## Table of formation energy, bulk modulus and Young's modulus for crystals that contain magnesium

Listed are 14 crystals that contain magnesium with their formation energy, bulk modulus and Young's modulus, all computed at the PET-OMAD-S level in UPET 0.3.1.

| crystal | structure | formation energy (eV/atom) | bulk modulus (GPa) | Young's modulus (GPa) |
|---|---|---|---|---|
| Na4MgCu | I422 | 0.1659 | 15.34 | 17.40 |
| Mg2Hg2Te3Se | Pm | -0.4997 | 38.25 | 29.49 |
| MgHgTeSe | R3m | -0.5989 | 40.58 | 29.06 |
| Mg4AlSb | R-3m | -0.1117 | 40.64 | 62.28 |
| Mg4Te2SeS | Amm2 | -1.0376 | 40.64 | 34.31 |
| Ca2Mg4Te3S3 | C2/m | -1.3262 | 41.36 | 65.38 |
| Mg2TeS | Cm | -1.0829 | 42.40 | 37.69 |
| Mg6Sb3As | Cm | -0.4271 | 44.10 | 42.58 |
| Mg2CdHg3S6 | Cm | -0.6683 | 57.55 | 43.46 |
| Mg2Zn3CdSe3S3 | P31m | -0.8584 | 58.29 | 57.43 |
| MgZn8CdSe10 | Pm | -0.7049 | 58.72 | 63.95 |
| Mg3ZnHg2S6 | P3m1 | -0.8955 | 59.21 | 45.64 |
| Mg2AlIn3S8 | R-3m | -0.9377 | 69.64 | 68.18 |
| MgZnCu6 | P4/mmm | -0.0564 | 118.31 | 131.07 |

No clear link between bulk modulus and formation energy appears here. Averaged over the 7 crystals that contain sulfur, the formation energy is -0.9724 eV/atom. Over the others it is -0.3190 eV/atom. The formation energy ranges from -1.3262 eV/atom for Ca2Mg4Te3S3 to 0.1659 eV/atom for Na4MgCu. With almost equal bulk modulus, 40.64 GPa for Mg4AlSb and 41.36 GPa for Ca2Mg4Te3S3, the two differ clearly in formation energy: -0.1117 eV/atom against -1.3262 eV/atom. Calculations of this kind do not show whether all of these crystals can be made. Some exist only on paper.